We used SIESTA with LDA to calculate the electron affinity, band gap and ionisation energy of 14 films with (11-20) faces that contain germanium, and the table summarizes what came out. We took structures that had already been relaxed with PBE.

| crystal | crystal structure | film | electron affinity (eV) | band gap (eV) | ionisation energy (eV) |
|---|---|---|---|---|---|
| SiGe2Sn(11-20) | R3m | 8.4 Å, H-capped | 3.738 | 0.9 | 4.65 |
| GePb3C2(11-20) | P3m1 | 4.0 Å | 4.333 | 0.4 | 4.77 |
| ZnGeN2(11-20) | R3m | 4.8 Å | 5.337 | 0.5 | 5.83 |
| SiGeSn2(11-20) | P3m1 | 4.3 Å, H-capped | 3.185 | 2.2 | 5.40 |
| SiGe5(11-20) | P3m1 | 6.1 Å, H-capped | 3.507 | 1.2 | 4.75 |
| SiGe(11-20) | R-3m | 9.9 Å, H-capped | 3.756 | 0.9 | 4.61 |
| CaGaGeH(11-20) | P3m1 | 8.3 Å | 3.629 | 0.6 | 4.24 |
| Si2Ge3Sn(11-20) | P3m1 | 6.2 Å, H-capped | 3.459 | 1.3 | 4.79 |
| AuGe2SbTe5(11-20) | P3m1 | 4.2 Å | 4.252 | 0.3 | 4.52 |
| Ge(11-20) | R-3 | 12.5 Å, H-capped | 4.191 | 0.2 | 4.42 |
| ZnGeO3(11-20) | R-3 | 5.0 Å | 5.478 | 1.9 | 7.37 |
| Sr3Ge2PbCl12(11-20) | – | 8 Å, Ge at the surface | 3.418 | 3.0 | 6.44 |
| Si2Ge5C3(11-20) | R3m | 6.9 Å | 4.543 | 0.2 | 4.72 |
| Si2GeSn(11-20) | R3m | 4.1 Å, H-capped | 3.183 | 1.9 | 5.10 |

The band gap and the ionisation energy broadly rise together: a larger band gap usually comes with a higher ionisation energy. CaGaGeH(11-20) and Si2Ge5C3(11-20) run against this tendency. Although the band gap of CaGaGeH(11-20) is larger, 0.6 eV as against 0.2 eV, its ionisation energy (4.24 eV) is lower than that of Si2Ge5C3(11-20) (4.72 eV).